**Films that contain fluorine: minimum direct gap, surface energy and mean nearest-neighbour distance**

The minimum direct gap, surface energy and mean nearest-neighbour distance given here for 16 films that contain fluorine are results of PBEsol calculations carried out with VASP 6.6.1.

```
crystal,crystal structure,film,minimum direct gap (eV),surface energy (J/m²),mean nearest-neighbour distance (Å)
MgF2(001),Pa-3,4.9 Å,5.8,0.790,1.92
BeF2(10-11),P6_222,10.0 Å,6.1,0.695,1.51
SrF2(010),Pnma,7.5 Å,6.2,0.585,2.38
LiAgF2(11-20),P6_3/mmc,4.4 Å,1.9,0.573,1.98
BaCdSbF(100),P4/nmm,4.6 Å,0.7,0.540,2.65
LiAuF6(10-10),R-3,4.3 Å,0.4,0.497,1.83
SnF2(001),P4_12_12,6.1 Å,3.1,0.382,2.17
PbF2(111),fluorite,6.8 Å,4.6,0.207,2.41
Rb2NiF6(110),Fm-3m,8.9 Å,1.4,0.187,2.03
Cs2PdF6(110),Fm-3m,9.5 Å,2.0,0.147,2.17
NaBF4(100),Cmcm,6.8 Å,7.9,0.098,1.56
NaPF6(001),Fm-3m,7.8 Å,7.2,0.090,1.70
KSbF6(001),Fm-3m,13.6 Å,5.3,0.073,1.99
RbAsF6(11-20),R-3,7.6 Å,5.4,0.070,1.91
RbSO2F(001),P2_1/m,20.4 Å,4.0,0.068,1.83
Li2ClF(110),P4/mmm,21.2 Å,6.3,-0.261,2.11
```

For these crystals, the surface energy shows no clear dependence on the minimum direct gap. The highest surface energy in the table is found for MgF2(001) (0.790 J/m²), the lowest for Li2ClF(110) (-0.261 J/m²).